The table below lists electron affinity, ionisation energy and minimum direct gap for 10 films with (110) faces, all calculated with LDA in SIESTA. Structural relaxation was done separately and earlier, with PBEsol.

```
crystal       crystal structure             film  electron affinity (eV)  ionisation energy (eV)  minimum direct gap (eV)
BeTe(110)           zinc blende            7.9 Å                   3.718                    5.57                     2.69
TlCuSe2(110)              I-42d            8.3 Å                   4.855                    5.11                     0.25
AgI(110)              rock salt           10.6 Å                   4.623                    5.04                     0.56
Na2PS3(110)                C2/m           16.7 Å                   2.133                    4.82                     2.99
AlN(110)              rock salt           11.5 Å                   3.555                    4.77                     1.26
InSb(110)           zinc blende           11.5 Å                   4.023                    4.62                     0.61
NaSi2N3(110)             Cmc2_1            9.5 Å                   1.319                    4.59                     3.49
GaSb(110)           zinc blende           17.3 Å                   4.118                    4.55                     0.52
C(110)                  diamond  7.5 Å, H-capped                   0.647                    3.53                     2.88
ScN(110)              rock salt            9.5 Å                   2.976                    3.28                     0.68
```

In most cases a larger electron affinity goes along with a smaller minimum direct gap. BeTe(110) goes against this: its electron affinity is larger than that of ScN(110) (3.718 eV against 2.976 eV), yet its minimum direct gap is larger (2.69 eV against 0.68 eV). NaSi2N3(110) comes out on top for minimum direct gap with 3.49 eV, while TlCuSe2(110) sits at the bottom with 0.25 eV.